### Cadmium-doped crystals: maximum gap near the Fermi level, change in volume per atom and distance to the site's neighbours

This table gives calculated values of the maximum gap near the Fermi level, change in volume per atom and distance to the site's neighbours for 12 cadmium-doped crystals. The calculations were carried out with r2SCAN in the unnamed plane-wave code.

```
crystal    crystal structure                                                               defect  max. gap near the Fermi level (eV)  change in volume (%)  mean distance to neighbours (Å)
La3Au3Bi4              I-43d                                           Cd-doped, cell of 40 atoms                                0.47                 0.799                             3.12
Cu2ZnSnS4             Pmn2_1                                           Cd-doped, cell of 32 atoms                                0.65                 1.748                             2.52
BP               zinc blende                                           Cd-doped, cell of 54 atoms                                0.79                 3.347                             2.30
ZnO              zinc blende                                           Cd-doped, cell of 32 atoms                                1.01                 2.005                             2.17
InP                 wurtzite                                           Cd-doped, cell of 36 atoms                                1.08                -0.157                             2.56
InS                     Pnnm                                           Cd-doped, cell of 32 atoms                                1.38                -2.612                             2.65
AlAgSe2           I2_12_12_1  Cd-doped, −1.5% biaxial strain in the (100) plane, cell of 32 atoms                                1.61                 1.339                             2.73
Al4GaAs5                  Cm                                           Cd-doped, cell of 50 atoms                                1.70                 0.780                             2.60
ZnTe             zinc blende                                           Cd-doped, cell of 32 atoms                                1.73                 1.337                             2.80
ZnSe             zinc blende                                           Cd-doped, cell of 54 atoms                                1.81                 0.925                             2.61
ZnAg2I4               Pmn2_1                                           Cd-doped, cell of 28 atoms                                2.52                 1.238                             2.81
ZnS                   P6_3mc                                           Cd-doped, cell of 48 atoms                                2.63                 1.131                             2.49
```

In this table, the change in volume per atom and the maximum gap near the Fermi level show no clear relation to each other. The maximum gap near the Fermi level ranges from 0.47 eV for Cd-doped La3Au3Bi4 to 2.63 eV for Cd-doped ZnS.